Ionisation energy, minimum direct gap and electron affinity for a set of films that contain germanium

The table lists ionisation energy, minimum direct gap and electron affinity for 8 films that contain germanium. All values were calculated with WC in GPAW. These calculations start from structures already relaxed with r2SCAN.

| crystal | crystal structure | film | ionisation energy (eV) | minimum direct gap (eV) | electron affinity (eV) |
|---|---|---|---|---|---|
| GeO2(0001) | P3_221 | 9.5 Å | 8.215 | 3.72 | 4.573 |
| ZrGeO4(010) | P2_1/c | 4.7 Å | 7.493 | 2.93 | 4.568 |
| SiGeO4(100) | Cmmm | 15.3 Å | 7.930 | 2.72 | 5.207 |
| MgGeO3(001) | Pnma | 7.4 Å | 6.681 | 1.87 | 4.813 |
| GeSnTeSe(11-20) | R3m | 8.4 Å | 4.800 | 0.94 | 4.057 |
| Ge2BiSbTe5(010) | Cm | 6.1 Å | 4.549 | 0.93 | 3.630 |
| Mg2Ge(111) | antifluorite | 3.7 Å | 3.632 | 0.66 | 2.969 |
| GePb3C2(11-20) | P3m1 | 5.9 Å | 4.034 | 0.48 | 3.627 |

Of all entries, GeO2(0001) has the largest minimum direct gap (3.72 eV). GePb3C2(11-20) has the smallest (0.48 eV). On the whole, the minimum direct gap follows the ionisation energy upward. The tendency does not hold for SiGeO4(100) and ZrGeO4(010). SiGeO4(100) has a higher ionisation energy (7.930 eV vs. 7.493 eV). Its minimum direct gap is nonetheless smaller (2.72 eV vs. 2.93 eV).